## Ionisation energy and surface energy for a set of films that contain silver

For 7 films that contain silver, we collect here the ionisation energy and surface energy as obtained from PBEsol calculations carried out in GPAW 26.7.0.

| crystal | crystal structure | film | ionisation energy (eV) | surface energy (J/m²) |
|---|---|---|---|---|
| RhAgO2(10-10) | P6_3/mmc | 13.2 Å | 4.724 | 1.12 |
| Ca3Ag3AsP2(10-10) | P-62m | 18.1 Å | 2.404 | 1.09 |
| LiTa2AgTe6(010) | C2/m | 3.7 Å | 5.354 | 0.54 |
| GaAgTe2(110) | I-42d | 4.4 Å | 5.591 | 0.28 |
| Li2AgCl3(010) | Immm | 7.9 Å | 5.738 | 0.17 |
| Ag3IBr2(110) | I4/mmm | 11.6 Å | 5.258 | 0.15 |
| AgCl(10-10) | wurtzite | 14.5 Å | 6.369 | 0.00 |

At one end of the range stands AgCl(10-10), with an ionisation energy of 6.369 eV, and at the other Ca3Ag3AsP2(10-10), with 2.404 eV. A higher ionisation energy generally goes along with a lower surface energy in this set. Among the departures from this tendency is GaAgTe2(110). Its ionisation energy of 5.591 eV exceeds the 5.258 eV of Ag3IBr2(110), whereas its surface energy (0.28 J/m²) is higher than the 0.15 J/m² found for Ag3IBr2(110).